I calculated the volume per atom and formation energy of 7 crystals that contain germanium with vdW-DF-cx in SIESTA 5.4.2, and the table below lists the results.

```
crystal     structure  volume per atom (Å³)  formation energy (eV/atom)
InGeTe3         P-31m                  31.5                     -0.1816
ScInGe2Te5       P3m1                  29.1                     -0.4674
ZrTiGe           Cmcm                  18.1                     -0.6643
GeO2           P6_422                  16.5                     -1.5029
NiGe             Pnma                  13.5                     -0.2757
CuGeO2         P4/nmm                  12.9                     -0.8020
ZnGeN2           P3m1                  11.8                     -0.2569
```

The volume per atom runs from 11.8 Å³ for ZnGeN2 up to 31.5 Å³ for InGeTe3. In these crystals the volume per atom and the formation energy look unrelated.